Computed maximum shift of a host atom, defect formation energy and outward shift of the neighbours across point defects in crystals that contain antimony

The table below lists the maximum shift of a host atom, defect formation energy and outward shift of the neighbours of 7 point defects in crystals that contain antimony, all calculated with SevenNet-l3i5+D3(BJ) in SevenNet.

| crystal | crystal structure | defect | max. shift of a host atom (Å) | defect formation energy (eV) | mean outward shift of neighbours (Å) |
|---|---|---|---|---|---|
| InSb | zinc blende | In vacancy, cell of 31 atoms | 0.4 | 0.909 | -0.448 |
| GaInSbAs | R3m | In vacancy, cell of 27 atoms | 0.4 | 1.558 | -0.392 |
| Al2Ga2SbAs3 | R3m | Ga vacancy (next to 4 As), cell of 31 atoms | 0.3 | 2.066 | -0.276 |
| BiSb3Te3Se3 | R3m | Te vacancy (site 3 of 3), cell of 29 atoms | 0.3 | 1.232 | -0.037 |
| BiSbTe2 | P3m1 | Bi vacancy (site 2 of 3), cell of 35 atoms | 0.2 | 1.127 | -0.076 |
| LiSbTe2 | P-3m1 | Sb-on-Te antisite, cell of 36 atoms | 0.1 | 0.779 | -0.020 |
| BiSbTeSe2 | R3m | Sb-on-Te antisite, cell of 35 atoms | 0.1 | 0.735 | -0.057 |

The Sb-on-Te antisite in LiSbTe2 has the largest outward shift of the neighbours in the table, -0.020 Å, and the In vacancy in InSb the smallest outward shift of the neighbours, -0.448 Å. On the whole, a larger maximum shift of a host atom goes with a smaller outward shift of the neighbours in this table. For the Te vacancy in BiSb3Te3Se3 and the Bi vacancy in BiSbTe2 the tendency does not hold. With 0.3 Å, the maximum shift of a host atom of the Te vacancy in BiSb3Te3Se3 is larger than the 0.2 Å of the Bi vacancy in BiSbTe2, yet its outward shift of the neighbours, -0.037 Å, is larger than -0.076 Å. A mean outward shift of the neighbours of -0.048 Å is found for the 4 crystals that contain tellurium, compared with -0.372 Å for the others. Here the defects carry no charge, and their energies are taken with the pure elements as the source and sink of atoms.